Crystals that contain selenium and their calculated maximum atomic spin moments

These 17 crystals that contain selenium are listed with their maximum atomic spin moments, which we calculated with LAK in VASP 6.6.1. The crystal structures were relaxed beforehand with PBEsol, a different method from the one used here. The formula alone gives the mean atomic mass. It does not depend on the calculations.

| crystal | structure | mean atomic mass (u) | max. spin moment of an atom (μB) |
|---|---|---|---|
| Cr2CuSe4 | spinel | 69.06 | 3.05 |
| MnSe2 | Pnma | 70.96 | 3.10 |
| Mn2SeS | P-6m2 | 55.23 | 4.14 |
| V2TeSe | C2/m | 77.11 | 2.41 |
| Mn3Se2S | C2/m | 59.14 | 4.30 |
| Ti2FeTe3Se | Cm | 87.62 | 2.74 |
| BaFe2Se4 | P6_322 | 80.70 | 3.43 |
| TaVSe5 | Pmc2_1 | 89.54 | 1.54 |
| TiNbV2Se8 | Cmm2 | 72.87 | 1.63 |
| HfVSe4 | Pc | 90.89 | 1.74 |
| Zn2Co2TeSeO2 | P3m1 | 60.90 | 2.54 |
| Mn3SeO6 | R3 | 33.98 | 4.48 |
| VCuSeS | Pmm2 | 56.38 | 2.00 |
| V2Se5 | Pmmn | 70.96 | 1.34 |
| NaTiSe2 | R-3m | 57.20 | 0.85 |
| MnCdSe2 | C2/m | 81.32 | 4.36 |
| MnCdSe2 | Cm | 81.32 | 4.36 |

Mn3SeO6 has the largest maximum atomic spin moment in the table, 4.48 μB, while NaTiSe2 has the smallest, 0.85 μB. In this table, maximum atomic spin moment and mean atomic mass show no clear relation. For the 6 crystals that contain manganese, the mean maximum atomic spin moment comes to 4.12 μB. The others average 2.12 μB.

Keep in mind that these calculations say nothing about whether each crystal can be made. Some are known only on paper.